GPAW 26.7.0 was used to calculate the density of states near the Fermi level and change in volume per atom of 6 point defects in crystals that contain copper with PBEsol, and the results were entered in the table.

```json
[
  {"crystal": "CuS", "crystal structure": "P6_3/mmc", "defect": "16.7% N", "DOS within 0.4 eV of the Fermi level (states/eV per atom)": 0.36, "change in volume (%)": -7.9},
  {"crystal": "TlCu2Te2", "crystal structure": "I4/mmm", "defect": "25% Ni", "DOS within 0.4 eV of the Fermi level (states/eV per atom)": 0.44, "change in volume (%)": -2.4},
  {"crystal": "Cu2AgSn", "crystal structure": "Amm2", "defect": "25% As", "DOS within 0.4 eV of the Fermi level (states/eV per atom)": 0.28, "change in volume (%)": -1.2},
  {"crystal": "Al2CuPt", "crystal structure": "P4/mmm", "defect": "25% Ir", "DOS within 0.4 eV of the Fermi level (states/eV per atom)": 0.28, "change in volume (%)": -0.8},
  {"crystal": "CoCu2", "crystal structure": "fluorite", "defect": "25% Ru", "DOS within 0.4 eV of the Fermi level (states/eV per atom)": 1.24, "change in volume (%)": 3.0},
  {"crystal": "Cu5Sn2Te7", "crystal structure": "C2", "defect": "20% In", "DOS within 0.4 eV of the Fermi level (states/eV per atom)": 0.32, "change in volume (%)": 7.7}
]
```

Between the change in volume per atom and the density of states near the Fermi level, the table revealed no consistent tendency. Of the crystals listed, Cu5Sn2Te7 with 20% In had the largest change in volume per atom, 7.7 %, and CuS with 16.7% N had the smallest change in volume per atom, −7.9 %.